# Maximum atomic spin moment and maximum gap near the Fermi level of point defects in crystals that contain nitrogen

Using the unnamed code and HSEsol, the maximum atomic spin moment and maximum gap near the Fermi level were calculated for 9 point defects in crystals that contain nitrogen, as listed in the table below. All calculations start from structures that had already been relaxed with PBEsol.

| crystal | crystal structure | defect | max. spin moment of an atom (μB) | max. gap near the Fermi level (eV) |
|---|---|---|---|---|
| GaAlN2 | Cm | Cd-doped, cell of 36 atoms | 0.2 | 3.00 |
| NaScNCl | R3m | N vacancy, cell of 51 atoms | 0.1 | 2.03 |
| LaIn2N3 | P-3m1 | La vacancy, cell of 23 atoms | 0.4 | 0.41 |
| LaN3O6 | R3m | Hf-doped, cell of 50 atoms | 0.0 | 3.61 |
| Mg4Si2GeSnN8 | P1 | Mg vacancy (site 2 of 4), cell of 31 atoms | 0.5 | 2.41 |
| ScAl3Ga2N6 | Cm | Al vacancy (site 1 of 3), cell of 35 atoms | 0.6 | 2.00 |
| SiGe5N8 | Cc | Ge vacancy (site 3 of 5), cell of 27 atoms | 0.7 | 1.75 |
| AlN | wurtzite | Ge-doped, +2.4% biaxial strain in the (0001) plane, cell of 72 atoms | 0.1 | 3.74 |
| ScInN2 | P3m1 | In vacancy, −2% biaxial strain in the (0001) plane, cell of 35 atoms | 0.6 | 0.69 |

A larger maximum gap near the Fermi level tends to come with a smaller maximum atomic spin moment in this table. The Al vacancy in ScAl3Ga2N6 does not fit this tendency. Its maximum gap near the Fermi level is larger than that of the La vacancy in LaIn2N3 (2.00 eV against 0.41 eV), yet its maximum atomic spin moment is larger (0.6 μB against 0.4 μB). Although the maximum gap near the Fermi level is almost the same for the N vacancy in NaScNCl and the Al vacancy in ScAl3Ga2N6, at 2.03 eV and 2.00 eV, the maximum atomic spin moment differs clearly: 0.1 μB against 0.6 μB.